**Poisson's ratio, Young's modulus, elastic constant C11 and mean nearest-neighbour distance for a set of crystals that contain mercury**

We calculated the Poisson's ratio, Young's modulus, elastic constant C11 and mean nearest-neighbour distance of 10 crystals that contain mercury with PBEsol. The runs were done in VASP 6.6.1. The table shows the results.

```
crystal             Poisson's ratio  Young's modulus (GPa)  C11 (GPa)  mean nearest-neighbour distance (Å)
BeHgS2 (P6_3mc)              0.3176                  76.41         92                                2.195
Cu2HgSiSe4 (I-42m)           0.3403                  66.27         92                                2.379
Mg5HgO6 (P-6m2)              0.4081                  64.85        156                                2.064
Lu2HgS4 (spinel)             0.3553                  62.98         92                                2.575
GaAgHg2Se4 (I-42m)           0.3666                  44.52         69                                2.510
Cd3Hg3SeS5 (P3m1)            0.3761                  43.68         82                                2.546
K2HgO2 (I4/mmm)              0.2895                  40.63         44                                2.239
In2HgSe4 (I-4)               0.2773                  38.79         40                                2.615
Li3Hg (Cu3Au type)           0.2843                  35.19         36                                2.890
Li2HgSiTe4 (I-42m)           0.3528                  26.08         43                                2.605
```

The Young's modulus and the elastic constant C11 tend to rise together. A higher Young's modulus mostly goes with a higher elastic constant C11. Compare BeHgS2 and Mg5HgO6. BeHgS2 has a higher Young's modulus, 76.41 GPa against 64.85 GPa. Yet its elastic constant C11 is lower, 92 GPa against 156 GPa. The mean Young's modulus is 61.02 GPa for the crystals that contain sulfur. There are 3 of them. The mean for all other crystals is 45.19 GPa.